Listed below are 12 point defects in crystals that contain gallium together with their change in volume per atom, distance to the site's neighbours and maximum gap near the Fermi level. These values were obtained from calculations with r2SCAN performed in VASP.

| crystal | crystal structure | defect | change in volume (%) | mean distance to neighbours (Å) | max. gap near the Fermi level (eV) |
|---|---|---|---|---|---|
| Al2GaBP4 | Pmm2 | Si-doped, cell of 32 atoms | 2.198 | 2.33 | 1.0 |
| Al2Ga2Sb3As | Pm | 12.5% Pb | 2.116 | 2.90 | 0.3 |
| GaAlSb2 | Pm | Si-doped, cell of 24 atoms | 0.549 | 2.65 | 0.3 |
| Al3Ga2As5 | R3m | Si-doped, cell of 30 atoms | -0.031 | 2.40 | 1.0 |
| AlGaInAs3 | P3m1 | 11.1% Si | 0.305 | 2.44 | 0.6 |
| Al7GaSb4As4 | Cm | 12.5% Sn | -0.011 | 2.63 | 0.5 |
| AgGaS2 | I-42d | O-doped, cell of 32 atoms | -2.758 | 2.18 | 1.4 |
| Al5GaSb6 | Cm | 20% Si | -0.029 | 2.67 | 0.6 |
| Ga2AsP | P-4m2 | 12.5% Hg | 2.616 | 2.52 | 0.7 |
| Al5GaAs6 | Cm | Ge-doped, cell of 36 atoms | 0.255 | 2.44 | 1.6 |
| GaP | zinc blende | 12.5% Ge | 0.800 | 2.40 | 0.8 |
| Ga3AlN4 | P-43m | Mg-doped, cell of 32 atoms | 1.335 | 2.04 | 2.7 |

Among these crystals, Mg-doped Ga3AlN4 had the smallest distance to the site's neighbours (2.04 Å) and Al2Ga2Sb3As with 12.5% Pb the largest (2.90 Å). In most cases, a larger maximum gap near the Fermi level was accompanied by a smaller distance to the site's neighbours. A comparison of Ge-doped Al5GaAs6 and Si-doped Al2GaBP4 gave a contrary result: Ge-doped Al5GaAs6 had a larger maximum gap near the Fermi level (1.6 eV, against 1.0 eV for Si-doped Al2GaBP4), but its distance to the site's neighbours was larger (2.44 Å, against 2.33 Å). For the rest of the table the mean distance to the site's neighbours was 2.34 Å, whereas for the 4 crystals that contain antimony it was 2.71 Å.